### Films with (100) faces that contain oxygen: calculated density of states near the Fermi level and maximum atomic spin moment

The table lists the density of states near the Fermi level and maximum atomic spin moment of 19 films with (100) faces that contain oxygen, calculated with PBEsol in the unnamed plane-wave code.

| crystal | crystal structure | film | DOS within 0.2 eV of the Fermi level (states/eV per atom) | max. spin moment of an atom (μB) |
|---|---|---|---|---|
| Sr2FeCuSO3(100) | P4/nmm | 7.7 Å | 0.2 | 3.5 |
| Sr2Fe2Se2OF2(100) | I4/mmm | 8.0 Å | 0.5 | 3.1 |
| Nd2CuO4(100) | I4/mmm | 5.8 Å | 1.3 | 2.8 |
| Li4VFeO4F2(100) | – | 9 Å, Fe at the surface | 0.3 | 2.4 |
| Ba2CoAg2Se2O2(100) | I4/mmm | 4.0 Å | 0.4 | 2.2 |
| VMnO4(100) | Cmmm | 12.6 Å | 0.5 | 2.2 |
| Sr2CoCu2S2O2(100) | I4/mmm | 7.6 Å | 0.4 | 2.1 |
| La2Co2Se2O3(100) | I4/mmm | 6.0 Å | 0.5 | 1.9 |
| V2SO3(100) | – | 9 Å, S at the surface | 0.4 | 1.0 |
| V5Se2O8(100) | – | 11 Å, Se at the surface | 0.5 | 1.0 |
| Sr2HfRuO6(100) | I4/m | 8.4 Å | 0.2 | 1.0 |
| VWO4(100) | Cmmm | 9.9 Å | 0.4 | 1.0 |
| VO2(100) | – | 11 Å, O at the surface | 0.5 | 1.0 |
| CaVO3(100) | – | 8 Å, O at the surface | 0.3 | 0.9 |
| TiVO4(100) | P-42_1m | 4.6 Å | 0.4 | 0.6 |
| Sr2NbRuO6(100) | I4/m | 8.4 Å | 0.4 | 0.6 |
| Mg9Zn4Cu2O15(100) | – | 13 Å, Cu at the surface | 0.3 | 0.4 |
| Ti2Nb2SeO7(100) | – | 13 Å, Se at the surface | 0.5 | 0.1 |
| CaRuO3(100) | Pnma | 5.5 Å | 0.7 | 0.0 |

No clear trend links the density of states near the Fermi level to the maximum atomic spin moment here. The 3 crystals that contain iron have a mean maximum atomic spin moment of 3.0 μB. The others have a mean maximum atomic spin moment of 1.2 μB. Sr2FeCuSO3(100) has the largest maximum atomic spin moment in the set, 3.5 μB, while CaRuO3(100) has the smallest maximum atomic spin moment, 0.0 μB.